For 18 crystals that contain thallium, the minimum direct gap and volume per atom given below were calculated with PBEsol, using VASP.

| crystal | minimum direct gap (eV) | volume per atom (Å³) |
|---|---|---|
| Ti2TlSbO6 (Amm2) | 1.94 | 12.555 |
| TlPF6 (R-3m) | 6.28 | 14.997 |
| K2ScTlBr6 (Fm-3m) | 2.70 | 36.943 |
| TlPbI3 (cubic perovskite) | 1.08 | 46.946 |
| ScTlAg2S4 (I-4) | 0.90 | 24.030 |
| ScTi2TlS6 (Pmm2) | 0.55 | 21.126 |
| LiTlI2 (P4/mmm) | 1.86 | 31.593 |
| Cs2Tl2Br3Cl3 (Fmm2) | 1.09 | 35.962 |
| AlTlAsP (Cc) | 0.40 | 24.721 |
| InTlS2 (R-3m) | 1.02 | 23.433 |
| Y2GaTlO6 (R3) | 1.72 | 13.030 |
| TlPbI2Br (Pmmm) | 1.22 | 40.712 |
| CsTlP2S6 (Imm2) | 1.62 | 26.826 |
| TaTl3S4 (I-43m) | 2.42 | 27.385 |
| ScTlSe2 (R-3m) | 0.92 | 24.998 |
| NaTlSb2S4 (C2/m) | 0.67 | 23.834 |
| NaTlGeF6 (F-43m) | 5.18 | 15.755 |
| KTlPb2I6 (P4/mmm) | 1.30 | 47.963 |

The volume per atom ranges from 12.555 Å³ for Ti2TlSbO6 to 47.963 Å³ for KTlPb2I6. In this table the minimum direct gap and the volume per atom show no clear relation. The mean volume per atom is 45.207 Å³ for the 3 crystals that contain lead and 23.813 Å³ for the rest.